Below are 6 point defects in crystals that contain vanadium. Their maximum shift of a host atom, maximum atomic spin moment and outward shift of the neighbours were computed at the PBE level with Quantum ESPRESSO.

| crystal | crystal structure | defect | max. shift of a host atom (Å) | max. spin moment of an atom (μB) | mean outward shift of neighbours (Å) |
|---|---|---|---|---|---|
| V6AlSb | Pm-3 | Al vacancy, cell of 31 atoms | 0.03 | 0.135 | 0.0 |
| VNiSi | half-Heusler | V vacancy, cell of 23 atoms | 0.07 | 0.276 | 0.1 |
| VInO4 | P2/c | V vacancy, cell of 23 atoms | 0.44 | 0.731 | 0.3 |
| BiVO4 | I4_1/amd | V vacancy, cell of 35 atoms | 0.57 | 0.247 | 0.4 |
| Cs2SrV4O12 | P4/mmm | V vacancy, cell of 37 atoms | 0.77 | 0.555 | -0.1 |
| NbVMo2O10 | P4mm | O vacancy (next to 1 V), cell of 27 atoms | 0.82 | 1.127 | 0.8 |

Next we compare the maximum atomic spin moment with the maximum shift of a host atom. Crystals with a larger maximum atomic spin moment mostly have a larger maximum shift of a host atom as well. An example against the trend is the V vacancy in VNiSi compared with the V vacancy in BiVO4. With 0.276 μB against 0.247 μB, the V vacancy in VNiSi has the larger maximum atomic spin moment. Its maximum shift of a host atom, however, is smaller: 0.07 Å against 0.57 Å. For the O vacancy in NbVMo2O10 the maximum shift of a host atom is 0.82 Å, the largest value in the table. For the Al vacancy in V6AlSb it is 0.03 Å, the smallest value.